## Crystals that contain oxygen and their density and mean nearest-neighbour distance

The table below covers 18 crystals that contain oxygen. The density and mean nearest-neighbour distance in it were calculated with PET-MAD-S 1.6+D3(BJ), using UPET. The mean atomic mass column is just worked out from the formula of each crystal.

```
crystal            mean atomic mass (u)  density (g/cm³)  mean nearest-neighbour distance (Å)
CdPb3O4 (P4mm)                      100            8.820                                2.284
HfTiPb2O6 (Pmm2)                     74            9.116                                2.035
BaZr3O6 (R32)                        51            6.192                                2.134
TaVCdO6 (P-1)                        49            6.555                                1.830
AlWO4 (C2/m)                         46            7.727                                1.890
SrZrO3 (I4/mcm)                      45            5.478                                2.188
In2SiGeO7 (Cm)                       40            5.408                                1.752
YAsO4 (I4_1/amd)                     38            4.847                                1.786
AlInO3 (P6_3/mmc)                    38            5.846                                1.933
ZrTiO4 (I-4m2)                       34            4.405                                1.978
AlGaO3 (R3m)                         29            4.767                                1.845
TiO2 (P4_2/nmc)                      27            4.528                                1.880
MgSc2O4 (spinel)                     25            3.576                                2.044
NaScO2 (R-3m)                        25            3.646                                2.190
Na2CaOF2 (P4/mmm)                    23            2.401                                2.269
TiSiO4 (P321)                        23            2.148                                1.692
MgO (Pm-3n)                          20            2.338                                1.965
SiO2 (I4/mcm)                        20            2.711                                1.656
```

For density, the two ends are HfTiPb2O6 at 9.116 g/cm³ and TiSiO4 at 2.148 g/cm³. If you sort by mean atomic mass, you'll see that the density mostly goes up along with it, so a higher mean atomic mass tends to come with a higher density.

If you compare BaZr3O6 with AlWO4, it goes against the trend. BaZr3O6 has the higher mean atomic mass (51 u against 46 u), and still its density (6.192 g/cm³) is lower than that of AlWO4 (7.727 g/cm³). So BaZr3O6 has heavier atoms than AlWO4 and is still less dense. Density is the mean atomic mass divided by the volume per atom, and the volume per atom of BaZr3O6, 13.6 Å³, is well above the 9.8 Å³ of AlWO4. That explains it. The 3 crystals that contain silicon have a mean density of 3.422 g/cm³, and the rest have one of 5.349 g/cm³.